For 15 crystals of three elements, we report the formation energy, mean nearest-neighbour distance and density as obtained from calculations with MACE-MPA-0+D3(BJ), run in MACE 0.3.16. No calculation is needed for the mean atomic mass, which is obtained from the composition given by the formula.

| crystal | structure | formation energy (eV/atom) | mean nearest-neighbour distance (Å) | density (g/cm³) | mean atomic mass (u) |
|---|---|---|---|---|---|
| TaFeSb | half-Heusler | -0.2384 | 2.538 | 11.8 | 119.5 |
| Zn4Se3S | Cm | -0.7280 | 2.393 | 5.0 | 66.3 |
| La5AlO9 | P3m1 | -3.3936 | 2.305 | 6.4 | 57.7 |
| LaYO3 | P3m1 | -3.6871 | 2.330 | 6.1 | 55.2 |
| NaTaO3 | R3c | -2.8615 | 2.049 | 7.0 | 50.4 |
| HfTiO4 | I4_1/amd | -3.3951 | 1.856 | 6.6 | 48.4 |
| Zr3HfO8 | Pm | -3.6227 | 2.110 | 6.6 | 48.3 |
| SnSiO4 | Cc | -2.2209 | 1.682 | 3.6 | 35.1 |
| YSc4N5 | Immm | -2.0326 | 2.241 | 4.7 | 33.9 |
| SrSO3 | P2_1/m | -2.4480 | 1.765 | 3.8 | 33.5 |
| Cu2SO4 | P2/c | -0.9120 | 1.626 | 4.0 | 31.9 |
| Y2Si2O7 | C2/m | -3.4593 | 1.751 | 4.0 | 31.5 |
| GaBN2 | Pmm2 | -0.5325 | 1.557 | 3.7 | 27.1 |
| Ca3Mg3N4 | C2 | -0.8522 | 2.159 | 2.8 | 24.9 |
| Si3GeO8 | P3 | -2.6705 | 1.631 | 2.4 | 23.7 |

The mean nearest-neighbour distance is largest for TaFeSb, with 2.538 Å, and smallest for GaBN2, with 1.557 Å. A larger mean nearest-neighbour distance mostly goes together with a higher mean atomic mass in this set, with some exceptions. Set against SnSiO4, Ca3Mg3N4 breaks the pattern: with 2.159 Å its mean nearest-neighbour distance is larger than the 1.682 Å of SnSiO4, but with 24.9 u its mean atomic mass is lower than the 35.1 u of SnSiO4.